**Calculated lattice parameter a and band gap of crystals of space group P-43m that contain nitrogen**

Given below are lattice parameter a and band gap of 8 crystals of space group P-43m that contain nitrogen, as calculated with SCAN using VASP 6.6.1.

```json
[
  {"crystal": "In4AsN3", "a (Å)": 5.266, "band gap (eV)": 0.000},
  {"crystal": "Ga4As3N", "a (Å)": 5.376, "band gap (eV)": 0.000},
  {"crystal": "Ga4AsN3", "a (Å)": 4.798, "band gap (eV)": 0.000},
  {"crystal": "Ga4SbN3", "a (Å)": 4.944, "band gap (eV)": 0.000},
  {"crystal": "ScIn3N4", "a (Å)": 4.961, "band gap (eV)": 1.392},
  {"crystal": "B4PN3", "a (Å)": 3.880, "band gap (eV)": 2.158},
  {"crystal": "Sc3InN4", "a (Å)": 4.900, "band gap (eV)": 2.651},
  {"crystal": "AlB3N4", "a (Å)": 3.817, "band gap (eV)": 4.141}
]
```

A tendency is seen: as the lattice parameter a rises, the band gap mostly falls. The trend is not followed by ScIn3N4 and Ga4AsN3. The lattice parameter a of ScIn3N4 is larger (4.961 Å, against 4.798 Å for Ga4AsN3), while the band gap of ScIn3N4, at 1.392 eV, is larger than the 0.000 eV of Ga4AsN3. With almost equal lattice parameter a, 4.944 Å for Ga4SbN3 and 4.900 Å for Sc3InN4, the two still differ clearly in band gap (0.000 eV and 2.651 eV). The 3 crystals that contain gallium have a mean band gap of 0.000 eV, the others a mean of 2.068 eV.